## Table of electron affinity, ionisation energy and band gap for sheets that contain oxygen

The table below gives the electron affinity, ionisation energy and band gap of 15 sheets that contain oxygen, calculated with HSE06@PBE in GPAW. The crystal structures were relaxed beforehand with a different method, r2SCAN+D3(BJ).

```
crystal,form,electron affinity (eV),ionisation energy (eV),band gap (eV)
LuBiS2O,2 layers,4.1,4.992,0.918
Bi2S2O,single layer,3.9,5.204,1.284
NbI2O,3 layers,3.8,5.484,1.672
Sb2S2O,2 layers,3.4,5.762,2.379
SnO,2 layers,2.9,5.777,2.868
PtO2,2 layers,5.0,8.047,3.046
ZnH2O2,2 layers,1.2,5.391,4.221
SnO2,single layer,5.2,9.660,4.423
As2O3,2 layers,1.7,6.718,5.014
CaH2O2,3 layers,0.8,6.215,5.366
LiHO,5 layers,0.8,6.327,5.503
Ge3Sb2O9,single layer,1.7,7.336,5.596
SbPO4,single layer,1.7,7.622,5.925
AlHO2,2 layers,0.9,6.965,6.025
AsPO4,2 layers,4.0,10.084,6.125
```

The highest ionisation energy in the table belongs to AsPO4, at 10.084 eV, and the lowest to LuBiS2O, at 4.992 eV. On the whole, ionisation energy and band gap move in the same direction here. Crystals with a higher ionisation energy mostly show a larger band gap. PtO2 and LiHO run against this: PtO2 has the higher ionisation energy (8.047 eV against 6.327 eV), yet its band gap is smaller (3.046 eV against 5.503 eV). A similar ionisation energy does not mean a similar band gap. For NbI2O the values are 5.484 eV and 1.672 eV, for ZnH2O2 they are 5.391 eV and 4.221 eV.